Table of minimum direct gaps for a set of crystals that contain fluorine

Calculations with G0W0@r2SCAN in VASP have now been completed for 8 crystals that contain fluorine, and the table presents the resulting minimum direct gaps. All calculations start from structures that had previously been relaxed with HSE06. The mean atomic mass is included for reference. It is obtained from the formula and does not depend on the calculations.

```
crystal,mean atomic mass (u),minimum direct gap (eV)
TaTlF8 (Amm2),54,4.89
VTlF8 (Amm2),41,5.01
NbTlF8 (Amm2),45,5.02
Na2InH4O4F (P4/nmm),21,6.31
CsCdF3 (cubic perovskite),60,7.66
NaCdF3 (cubic perovskite),38,7.96
RbCdF3 (cubic perovskite),51,8.09
KCdF3 (cubic perovskite),42,8.26
```

- The values of mean atomic mass and minimum direct gap do not appear to be related in any systematic way here.
- For the series NaCdF3 7.96 eV, KCdF3 8.26 eV, RbCdF3 8.09 eV, CsCdF3 7.66 eV, which changes one element down a group, the minimum direct gap shows no steady trend.
- The minimum direct gap ranges from 4.89 eV for TaTlF8 to 8.26 eV for KCdF3.
- A distinction can be drawn between the 4 crystals that contain cadmium, with a mean minimum direct gap of 7.99 eV, and the rest, with 5.31 eV.